Calculated values of outward shift of the neighbours and maximum shift of a host atom for point defects in crystals that contain sulfur

We calculated the outward shift of the neighbours and maximum shift of a host atom of 12 point defects in crystals that contain sulfur with PBEsol, running the unnamed code, and the values are set out in the table below.

| crystal | crystal structure | defect | mean outward shift of neighbours (Å) | max. shift of a host atom (Å) |
|---|---|---|---|---|
| WSeS | – | S-on-W antisite, sheet, cell of 36 atoms | 0.05 | 0.2 |
| TaPbS2 | P6_3/mmc | Pb-on-S antisite, cell of 32 atoms | 0.06 | 1.2 |
| YbTlSeS | R3m | Yb-on-Tl antisite, cell of 28 atoms | −0.18 | 0.2 |
| ZnHgSeS | R3m | Zn vacancy (next to 4 S), cell of 47 atoms | 0.03 | 0.3 |
| CsLaS2 | R-3m | S vacancy, +2% biaxial strain in the (0001) plane, cell of 27 atoms | 0.17 | 0.2 |
| MgNb2S4 | Pnnm | Nb-on-Mg antisite, cell of 28 atoms | −0.04 | 0.1 |
| InS | Pnnm | In vacancy, cell of 31 atoms | 0.21 | 0.5 |
| Cd5TeSeS3 | R3m | Se-on-S antisite (site 2 of 3), cell of 30 atoms | 0.08 | 0.1 |
| PtS | P4_2/mmc | S-on-Pt antisite, −0.75% biaxial strain in the (001) plane, cell of 32 atoms | 0.03 | 0.1 |
| ZnGa2S4 | I-4 | S vacancy, cell of 34 atoms | −0.12 | 0.5 |
| CaLa2S4 | I-42d | S vacancy, cell of 27 atoms | 0.00 | 0.2 |
| Cd3Hg2S5 | R3m | S-on-Hg antisite (site 1 of 2), cell of 30 atoms | −0.04 | 0.5 |

In this table, knowing the outward shift of the neighbours of a crystal said little about its maximum shift of a host atom. Of all the crystals listed, the In vacancy in InS had the largest outward shift of the neighbours and the Yb-on-Tl antisite in YbTlSeS the smallest.